### Computed values of minimum optical phonon frequency and c-axis lattice thermal conductivity at 300 K for crystals of two elements

For this report, the minimum optical phonon frequency and c-axis lattice thermal conductivity at 300 K of 7 crystals of two elements were calculated with r2SCAN using the unnamed code, and the results are collected in the following table.

| crystal | min. optical phonon at Γ (cm⁻¹) | c-axis lattice thermal conductivity at 300 K (W/(m K)) |
|---|---|---|
| HgS (R3m) | 19.00 | 1 |
| InP (P4_2/mnm) | 20.35 | 33 |
| CdS (R3m) | 29.58 | 11 |
| InSb (wurtzite) | 31.65 | 14 |
| InAs (wurtzite) | 42.07 | 27 |
| InN (wurtzite) | 87.01 | 143 |
| Si3Ge (R3m) | 101.34 | 67 |

The two ends of the range of c-axis lattice thermal conductivity at 300 K are InN, with the highest c-axis lattice thermal conductivity at 300 K of 143 W/(m K), and HgS, with the lowest c-axis lattice thermal conductivity at 300 K of 1 W/(m K). The c-axis lattice thermal conductivity at 300 K and the minimum optical phonon frequency appear to be linked, since a higher c-axis lattice thermal conductivity at 300 K generally comes with a higher minimum optical phonon frequency in this set. When InP and InSb are compared, the tendency is reversed: InP has the higher c-axis lattice thermal conductivity at 300 K, 33 W/(m K) against 14 W/(m K), yet its minimum optical phonon frequency is lower, 20.35 cm⁻¹ against 31.65 cm⁻¹.